For 7 point defects in crystals that contain molybdenum we ran LDA calculations in SIESTA 5.4.2. The table shows the resulting maximum shift of a host atom, maximum gap near the Fermi level and defect formation energy.

```
crystal	crystal structure	defect	max. shift of a host atom (Å)	max. gap near the Fermi level (eV)	defect formation energy (eV)
WMoSe4	P-6m2	Mo-on-W antisite, cell of 24 atoms	0.01	0.749	-0.49
Mo4TeSeS6	Cm	Se-on-S antisite (site 4 of 6), cell of 24 atoms	0.03	0.437	0.76
MoSeS	P-6m2	Se vacancy, cell of 23 atoms	0.07	0.267	2.99
Mo2SeS3	P3m1	F interstitial, cell of 25 atoms	0.18	0.471	-0.98
MoTeSe	P-6m2	Te-on-Mo antisite (next to 6 Se), cell of 24 atoms	0.18	0.291	4.56
WMoO4	P-6m2	O interstitial, cell of 25 atoms	0.65	0.499	2.39
WMo3Te8	Pmm2	Mo interstitial, cell of 25 atoms	1.89	0.245	3.00
```

The largest maximum gap near the Fermi level in the table belongs to the Mo-on-W antisite in WMoSe4 (0.749 eV). The smallest maximum gap near the Fermi level belongs to the Mo interstitial in WMo3Te8 (0.245 eV). On the whole, a higher defect formation energy goes with a smaller maximum gap near the Fermi level in this table. Expect some exceptions. Not every pair follows this. For the Mo-on-W antisite in WMoSe4 the defect formation energy is -0.49 eV and the maximum gap near the Fermi level is 0.749 eV. For the F interstitial in Mo2SeS3 they are -0.98 eV and 0.471 eV. So the higher defect formation energy here comes with the larger maximum gap near the Fermi level. The 3 crystals that contain tellurium have a mean maximum gap near the Fermi level of 0.324 eV. For the others the mean is 0.496 eV.

These are neutral defects. Atoms removed or added are exchanged with the pure elements, and the energies refer to that.